### Results for crystals of space group I4/mmm: density of states near the Fermi level, mean nearest-neighbour distance and Fermi velocity

The density of states near the Fermi level, mean nearest-neighbour distance and Fermi velocity of 6 crystals of space group I4/mmm were computed with PBE+D3(BJ). GPAW was used for all runs, and the table shows the results.

<table>
<tr><th>crystal</th><th>DOS within 0.2 eV of the Fermi level (states/eV per atom)</th><th>mean nearest-neighbour distance (Å)</th><th>mean Fermi velocity (×10⁵ m/s)</th></tr>
<tr><td>WP2</td><td>0.55</td><td>2.58</td><td>6.837</td></tr>
<tr><td>PtAs2</td><td>0.45</td><td>2.71</td><td>6.947</td></tr>
<tr><td>MoAs2</td><td>0.68</td><td>2.74</td><td>5.525</td></tr>
<tr><td>PtSb2</td><td>0.43</td><td>2.88</td><td>7.549</td></tr>
<tr><td>PtBi2</td><td>0.43</td><td>2.97</td><td>7.933</td></tr>
<tr><td>BiI2</td><td>0.58</td><td>3.36</td><td>5.310</td></tr>
</table>

Of all crystals in the table, PtBi2 has the highest Fermi velocity and BiI2 the lowest. The density of states near the Fermi level and the Fermi velocity tend to move in opposite directions. A higher density of states near the Fermi level usually comes with a lower Fermi velocity.

MoAs2 and BiI2 break the tendency. With 0.68 states/eV per atom, MoAs2 has a higher density of states near the Fermi level than BiI2, which has 0.58 states/eV per atom. Yet the Fermi velocity of MoAs2, 5.525 ×10⁵ m/s, is higher than that of BiI2, 5.310 ×10⁵ m/s. Only one element differs along PtAs2 6.947 ×10⁵ m/s, PtSb2 7.549 ×10⁵ m/s, PtBi2 7.933 ×10⁵ m/s, each time one row further down the group. Each step raises the Fermi velocity. The mean Fermi velocity is 7.476 ×10⁵ m/s for the 3 crystals that contain platinum, and 5.891 ×10⁵ m/s for the others.